## Change in volume per atom, maximum gap near the Fermi level and distance to the site's neighbours across a set of point defects in crystals that contain titanium

The table below lists the change in volume per atom, maximum gap near the Fermi level and distance to the site's neighbours of 18 point defects in crystals that contain titanium, all calculated with PBE in the unnamed plane-wave code.

| crystal | crystal structure | defect | change in volume (%) | max. gap near the Fermi level (eV) | mean distance to neighbours (Å) |
|---|---|---|---|---|---|
| TiSi2O6 | C2 | F-doped, cell of 36 atoms | 4.2 | 3.5 | 2.00 |
| BaTiO3 | Cmm2 | Cl-doped, +2.4% biaxial strain in the (110) plane, cell of 30 atoms | 2.5 | 2.0 | 2.41 |
| HfTi3O8 | Immm | 16.7% Nb | 1.8 | 2.0 | 2.01 |
| Mg2TiGeO6 | R3 | F-doped, cell of 40 atoms | 1.0 | 3.2 | 2.17 |
| Ti4Bi2O11 | C2/m | Sb-doped, cell of 34 atoms | 0.5 | 2.2 | 2.37 |
| HfTiO4 | Cm | Pd-doped, cell of 48 atoms | 0.5 | 1.2 | 2.05 |
| TiO2 | C2/m | 3.12% N | 0.4 | 1.4 | 1.88 |
| TiSn3S8 | R-3m | Sb-doped, cell of 48 atoms | 0.2 | 0.2 | 2.61 |
| Ba2SrTi3O9 | Pmm2 | 8.33% Ta | 0.0 | 2.0 | 1.98 |
| Ba2TiSnO6 | Pmm2 | V-doped, cell of 40 atoms | −0.1 | 1.6 | 1.96 |
| BaSrHfTiO6 | F-43m | La-doped, cell of 40 atoms | −0.6 | 2.7 | 2.79 |
| TiSiO4 | P2 | Sb-doped, cell of 36 atoms | −0.7 | 2.0 | 1.98 |
| SrTiO3 | R3m | Fe-doped, cell of 35 atoms | −0.7 | 1.0 | 1.96 |
| PbTiO3 | I4/m | Bi-doped, cell of 40 atoms | −0.9 | 2.3 | 2.33 |
| La4Ti3O12 | R-3 | Zr-doped, cell of 38 atoms | −1.4 | 2.7 | 2.16 |
| HfTiNi2Sn2 | Pmn2_1 | As-doped, cell of 24 atoms | −1.6 | 0.4 | 2.80 |
| ZrTiPb2O6 | Pmm2 | Ta-doped, cell of 40 atoms | −2.3 | 2.5 | 1.98 |
| TiSn3O8 | Immm | 16.7% Al | −2.9 | 1.9 | 1.98 |

Of the crystals in the table, F-doped TiSi2O6 has the largest maximum gap near the Fermi level, 3.5 eV, and Sb-doped TiSn3S8 has the smallest, 0.2 eV. In this table the change in volume per atom and the maximum gap near the Fermi level show no clear relation to each other. Among the crystals that contain tin, 4 in number, the maximum gap near the Fermi level averages 1.0 eV. The other crystals average 2.2 eV.